For 7 crystals of space group P-4m2 that contain phosphorus, the estimated Vickers hardness, volume per atom and density were calculated with PET-OMAD-S+D3(BJ), using UPET 0.3.1. The values are collected below.

```
crystal  estimated Vickers hardness (GPa)  volume per atom (Å³)  density (g/cm³)
In2AsP                                4.2                25.991             5.36
Ga2AsP                                6.0                20.729             4.91
GaInP2                                5.2                22.033             4.64
AlIn3P4                               4.9                23.397             4.39
AlGa3P4                               6.7                19.655             3.80
Al2AsP                                5.8                21.061             3.15
AlB3P4                               13.0                13.128             2.90
```

Of the crystals in the table, AlB3P4 has the highest estimated Vickers hardness, 13.0 GPa, and In2AsP the lowest, 4.2 GPa. Ranking the crystals by volume per atom gives their ranking by estimated Vickers hardness in reverse, exactly. The series Al2AsP 5.8 GPa, Ga2AsP 6.0 GPa, In2AsP 4.2 GPa differs in one element only, taken from successive rows of one group. The estimated Vickers hardness shows no steady trend.